The table lists the formation energy, mean nearest-neighbour distance and density of states near the Fermi level of 11 crystals of space group P4/mmm, calculated with vdW-DF-cx in SIESTA.

```
crystal    formation energy (eV/atom)  mean nearest-neighbour distance (Å)  DOS within 0.2 eV of the Fermi level (states/eV per atom)
Sr2TiTaO6                       −3.48                               2.1289                                                       0.20
WMoO6                           −2.09                               1.9076                                                       0.11
CaCuO2                          −2.08                               2.0685                                                       0.18
MgCuO2                          −1.56                               2.0067                                                       0.18
TaNbN2                          −1.34                               2.1990                                                       0.47
Al3Ni2                          −0.51                               2.5203                                                       0.42
InPt5Pb                         −0.11                               2.8121                                                       0.44
TaNbW2                          −0.08                               2.7846                                                       0.64
FeNi                            −0.06                               2.4765                                                       0.63
NiCu6Pt                         −0.05                               2.5103                                                       0.47
TlPt5Pb                          0.10                               2.8189                                                       0.43
```

In most cases, where the mean nearest-neighbour distance is larger, the formation energy is higher too. InPt5Pb and NiCu6Pt depart from this pattern. The mean nearest-neighbour distance is larger for InPt5Pb (2.8121 Å) than for NiCu6Pt (2.5103 Å), yet the formation energy of InPt5Pb, at −0.11 eV/atom, is lower than the −0.05 eV/atom found for NiCu6Pt. Likewise, Sr2TiTaO6 has the larger mean nearest-neighbour distance when compared with MgCuO2 (2.1289 Å against 2.0067 Å), but the formation energy of Sr2TiTaO6, −3.48 eV/atom, is lower than that of MgCuO2, −1.56 eV/atom. The mean nearest-neighbour distance ranges from 1.9076 Å for WMoO6 to 2.8189 Å for TlPt5Pb.